**Crystals of space group I-4: effective electron mass, band gap and density**

Here we have calculated the effective electron mass, band gap and density for 11 crystals of space group I-4, using PBEsol as the method and VASP as the program, and collected the results in a table.

\begin{tabular}{lrrr}
\hline
crystal & electron mass (mₑ) & band gap (eV) & density (g/cm³) \\
\hline
Zr2TiGeO8 & 2.25 & 3.169 & 5.7 \\
YV2BiO8 & 2.17 & 2.380 & 6.0 \\
Li3InH8N4 & 1.15 & 1.216 & 2.1 \\
BaCdWMoO8 & 0.88 & 2.567 & 6.4 \\
Zn2SiSnP4 & 0.39 & 1.087 & 4.1 \\
ScAlIn2N4 & 0.32 & 1.673 & 5.4 \\
Al2Ga5InP8 & 0.32 & 1.493 & 3.8 \\
Zn4SiSnO8 & 0.25 & 1.713 & 5.1 \\
SrCaSnPbO6 & 0.25 & 0.928 & 6.7 \\
Al2CuAuSe4 & 0.08 & 0.537 & 5.8 \\
AlGa4Sb5 & 0.02 & 0.294 & 5.3 \\
\hline
\end{tabular}

Reading down the column, we find that the density is highest for SrCaSnPbO6, at 6.7 g/cm³, and lowest for Li3InH8N4, at 2.1 g/cm³. It is worth checking whether the density and the band gap are related, but in this table there is no clear connection between them. A similar density does not guarantee a similar band gap, as Zr2TiGeO8 and Al2CuAuSe4 show. With 5.7 g/cm³ and 5.8 g/cm³, their density hardly differs, but the band gap is 3.169 eV and 0.537 eV respectively. It can also help to split the table into groups. The 3 crystals that contain indium have a mean density of 3.8 g/cm³, while the rest have a mean of 5.6 g/cm³.

A calculation of this kind does not reveal whether each crystal can be made in practice, and some of the crystals here exist only on paper.